For 9 crystals with the cubic Laves structure, the maximum atomic spin moments listed here come from calculations with PBE, carried out in FLEUR. The structures themselves were not optimized in this step but had already been relaxed with PBEsol. The mean atomic mass shown alongside follows from the formula alone and is not a calculated result.

| crystal | max. spin moment of an atom (μB) | mean atomic mass (u) |
|---|---|---|
| ScFe2 | 1.628 | 52.2 |
| Co2Mo | 0.666 | 71.3 |
| LuMn2 | 0.247 | 94.9 |
| CeMg2 | 0.920 | 62.9 |
| LuCo2 | 1.061 | 97.6 |
| EuPd2 | 6.717 | 121.6 |
| TaFe2 | 1.315 | 97.5 |
| LuFe2 | 1.702 | 95.6 |
| YFe2 | 1.788 | 66.9 |

At one end of the range stands EuPd2, whose maximum atomic spin moment of 6.717 μB is the largest here. At the other end is LuMn2, with 0.247 μB. Knowing the maximum atomic spin moment of a crystal here says little about its mean atomic mass, as the two do not follow each other in any clear way.